**A computational survey of density, formation energy and volume per atom in crystals that contain tin**

This table lists 14 crystals that contain tin together with their density, formation energy and volume per atom, each computed with rVV10 as implemented in the unnamed plane-wave code.

| crystal | structure | density (g/cm³) | formation energy (eV/atom) | volume per atom (Å³) |
|---|---|---|---|---|
| CdSnO2 | P4/nmm | 6.41 | -1.16 | 17.038 |
| Zr2MoSnS8 | P2/m | 3.98 | -1.11 | 22.722 |
| NbMo2SnS8 | P-6m2 | 4.56 | -0.76 | 20.017 |
| SnPbSeS | Pmc2_1 | 6.49 | -0.57 | 27.970 |
| SnPS3 | Pc | 3.45 | -0.50 | 23.686 |
| Ge2SnPbSe3S | Cm | 5.81 | -0.41 | 26.457 |
| Ge4Sn4TeSe7 | Pm | 5.42 | -0.33 | 27.665 |
| SnAsBr | P3m1 | 5.17 | -0.32 | 29.301 |
| SnTe | Pnma | 6.00 | -0.28 | 34.097 |
| TaSnTe4 | P2/m | 7.03 | -0.18 | 31.912 |
| Hg3SnTe2Se2 | Pm | 8.31 | -0.14 | 28.309 |
| GeSnTe4 | P-3m1 | 6.23 | -0.04 | 31.160 |
| TiSi3SnC3 | P3m1 | 4.36 | 0.04 | 13.662 |
| GeSn2C2 | R3m | 5.98 | 0.68 | 18.556 |

The formation energy is highest for GeSn2C2, at 0.68 eV/atom, and lowest for CdSnO2, at -1.16 eV/atom. The data provide no clear evidence of a correlation between the formation energy and the volume per atom. These calculations give no indication of whether each crystal can be synthesised, and some of them have so far been proposed only on paper.